# Calculated effective hole mass and band gap of crystals that contain sulfur

Below are calculated effective hole mass and band gap for 8 crystals that contain sulfur. The method throughout is r2SCAN+rVV10, and the code is VASP 6.6.1. Before these calculations, all structures had been relaxed with PBEsol.

| crystal | structure | hole mass (mₑ) | band gap (eV) |
|---|---|---|---|
| CaZnS2 | Pmmn | 0.489 | 2.69 |
| Ti2GaTlS6 | Pmm2 | 0.671 | 0.39 |
| LaLuMgS4 | I4mm | 0.763 | 2.02 |
| ZrSO | I-4m2 | 0.795 | 0.59 |
| Mn2TeS | Cm | 0.892 | 0.52 |
| SrWS4 | I4_1/a | 1.259 | 1.33 |
| SnSO | P2_13 | 1.378 | 0.53 |
| K2LiVS4 | Fddd | 1.614 | 1.78 |

Knowing the band gap of a crystal here does not tell you much about its effective hole mass.